For 11 crystals of two elements, I calculated the Fermi velocity and density of states near the Fermi level with PW91+SOC in GPAW, and the results are in the table below. These calculations start from structures that had already been relaxed with PBEsol. Unlike the other columns, the mean atomic mass is simply worked out from the formula.

\begin{tabular}{lrrrr}
\hline
crystal & structure & mean Fermi velocity (×10⁵ m/s) & DOS within 0.2 eV of the Fermi level (states/eV per atom) & mean atomic mass (u) \\
\hline
PtRu2 & CdI2 type & 5.1 & 1.0 & 132.41 \\
WN & WC type & 6.6 & 0.5 & 98.92 \\
Si2Sn & I4/mmm & 12.3 & 0.5 & 58.29 \\
MoP & WC type & 6.2 & 0.4 & 63.46 \\
WP & WC type & 6.7 & 0.4 & 107.41 \\
Ag2Pt & CdI2 type & 8.1 & 0.4 & 136.94 \\
AlPt & CsCl type & 9.1 & 0.3 & 111.03 \\
Al2Pt & CdI2 type & 6.9 & 0.3 & 83.01 \\
AgAu & Pmmn & 10.8 & 0.3 & 152.42 \\
CuAu & Pmmn & 10.1 & 0.3 & 130.26 \\
NbP & WC type & 3.0 & 0.3 & 61.94 \\
\hline
\end{tabular}

For these crystals, the Fermi velocity does not follow the density of states near the Fermi level in any obvious way.